Calculations with r2SCAN in VASP gave the ionisation energy, electron affinity, band gap and surface energy of 11 films that contain phosphorus. The table below shows the results.

```
crystal            crystal structure    film  ionisation energy (eV)  electron affinity (eV)  band gap (eV)  surface energy (J/m²)
GaInP2(11-20)                   P3m1   8.0 Å                    5.65                    3.68           1.97                   0.64
In5Sb2AsP2(11-20)                R3m   4.4 Å                    5.30                    3.56           1.74                   0.40
Ga2In3P5(100)                  I-4m2   8.0 Å                    5.41                    3.93           1.48                   0.75
B6P(0001)                       R-3m   7.9 Å                    5.69                    4.22           1.47                   3.01
AlGa3As2P2(010)                   Cm   7.9 Å                    5.52                    4.07           1.45                   0.83
Al2SbP(11-20)                    R3m  12.4 Å                    5.10                    4.21           0.89                   0.63
In2AsP(11-20)                    R3m   6.3 Å                    5.27                    4.45           0.83                   0.68
K4HgP2(11-20)                   R-3m   5.6 Å                    2.08                    1.27           0.81                   0.27
In5P3N2(11-20)                   R3m   5.8 Å                    5.17                    4.48           0.69                   0.70
HgP4(010)                     P2_1/c  13.0 Å                    5.07                    4.40           0.67                   0.73
Cs4CdAsP(11-20)                  R3m   9.3 Å                    2.47                    1.85           0.62                   0.24
```

The band gap of GaInP2(11-20) is 1.97 eV. This is the largest value in the table. The band gap of Cs4CdAsP(11-20) is the smallest, at 0.62 eV. Most crystals with a larger band gap also show a higher ionisation energy. In5Sb2AsP2(11-20) and B6P(0001) are an exception. In5Sb2AsP2(11-20) has the larger band gap (1.74 eV against 1.47 eV). Yet its ionisation energy is lower, at 5.30 eV against 5.69 eV. The table holds 3 crystals that contain gallium. The mean band gap is 1.63 eV for these and 0.96 eV for the rest.